We consider 6 germanium-doped crystals that contain arsenic. Their change in volume per atom and distance to the site's neighbours were calculated with SevenNet at the SevenNet-0 level and are listed below.

| crystal | crystal structure | defect | change in volume (%) | mean distance to neighbours (Å) |
|---|---|---|---|---|
| Al3As2P | P3m1 | Ge-doped, +1.2% biaxial strain in the (0001) plane, cell of 24 atoms | 0.6 | 2.468 |
| Ga4SbAs3 | P3m1 | Ge-doped, cell of 32 atoms | 0.3 | 2.588 |
| In4AsP3 | R3m | Ge-doped, cell of 32 atoms | 0.2 | 2.611 |
| AlGa5As6 | P3m1 | Ge-doped, cell of 36 atoms | 0.2 | 2.518 |
| InAs | zinc blende | Ge-doped, cell of 32 atoms | 0.1 | 2.620 |
| Li2Mg3As2S | P4/mmm | Ge-doped, cell of 32 atoms | −0.1 | 2.783 |

Ge-doped Al3As2P shows the largest change in volume per atom in the table (0.6 %), while the smallest belongs to Ge-doped Li2Mg3As2S (−0.1 %). A tendency can be seen in the table: a larger distance to the site's neighbours mostly comes with a smaller change in volume per atom. An exception is Ge-doped Ga4SbAs3. Its distance to the site's neighbours of 2.588 Å exceeds the 2.518 Å of Ge-doped AlGa5As6, but its change in volume per atom, 0.3 %, is larger than that of Ge-doped AlGa5As6, 0.2 %.